Calculated band gap, effective electron mass, density and volume per atom of crystals that contain sulfur

The table below lists the band gap, effective electron mass, density and volume per atom of 11 crystals that contain sulfur, all of which were calculated with r2SCAN in VASP.

\begin{tabular}{lrrrr}
\hline
crystal & band gap (eV) & electron mass (mₑ) & density (g/cm³) & volume per atom (Å³) \\
\hline
GaAgHg2SeS3 (Cm) & 0.417 & 0.1 & 6.4 & 24.566 \\
Cd7Te5SeS (Cm) & 0.927 & 0.1 & 5.6 & 32.700 \\
Zn2Cd2TeSe2S (Pmm2) & 1.110 & 0.1 & 5.3 & 26.183 \\
AlGaIn2S6 (P-6m2) & 0.759 & 0.1 & 4.1 & 20.884 \\
Na4TiZn2SnSe6S2 (Cm) & 1.048 & 0.3 & 3.9 & 24.712 \\
Ga3TlS4 (I422) & 0.698 & 0.3 & 5.0 & 22.693 \\
MgSc4ZnS8 (F-43m) & 1.418 & 0.4 & 2.9 & 21.161 \\
LiSbS3 (R3c) & 0.700 & 0.7 & 3.7 & 20.125 \\
RbCuS2 (Cmcm) & 1.084 & 0.7 & 2.8 & 31.953 \\
Mg2ScCuS4 (I-42m) & 2.197 & 1.0 & 2.7 & 21.791 \\
MnCu2GeS4 (Pmn2\_1) & 0.779 & 1.2 & 4.2 & 19.014 \\
\hline
\end{tabular}

As a rule, though not without exceptions, the crystals with a larger effective electron mass are those with a lower density. An exception to the trend appears when MnCu2GeS4 is compared with MgSc4ZnS8. The effective electron mass of MnCu2GeS4, 1.2 mₑ, is larger than that of MgSc4ZnS8, 0.4 mₑ, and still its density is higher, 4.2 g/cm³ against 2.9 g/cm³.